**Effective electron mass, mean nearest-neighbour distance, maximum zone-centre phonon frequency without LO shift and formation energy of crystals that contain tellurium, computed values**

For 6 crystals that contain tellurium, the effective electron mass, mean nearest-neighbour distance, maximum zone-centre phonon frequency without LO shift and formation energy given here were obtained from r2SCAN+rVV10 calculations carried out with VASP 6.6.1.

| crystal | structure | electron mass (mₑ) | mean nearest-neighbour distance (Å) | max. phonon at Γ, no LO shift (cm⁻¹) | formation energy (eV/atom) |
|---|---|---|---|---|---|
| MoTe2 | P6_3/mmc | 0.510 | 2.724 | 292.47 | -0.30 |
| WMoTe4 | P-6m2 | 0.478 | 2.722 | 290.57 | -0.19 |
| WTe2 | P6_3/mmc | 0.437 | 2.721 | 245.97 | -0.08 |
| InTe | P6_3/mmc | 0.275 | 2.816 | 206.59 | -0.44 |
| BiSbTe2S | R3m | 0.103 | 2.975 | 204.79 | -0.28 |
| SnSb2Te4 | R-3m | 0.095 | 3.063 | 168.91 | -0.18 |

The maximum zone-centre phonon frequency without LO shift is highest for MoTe2, at 292.47 cm⁻¹, and lowest for SnSb2Te4, at 168.91 cm⁻¹. Ordered by maximum zone-centre phonon frequency without LO shift, the crystals appear in precisely the order they take when ordered by effective electron mass. Similar maximum zone-centre phonon frequencies without LO shift, 206.59 cm⁻¹ for InTe and 204.79 cm⁻¹ for BiSbTe2S, go here with distinctly different effective electron masses, 0.275 mₑ and 0.103 mₑ.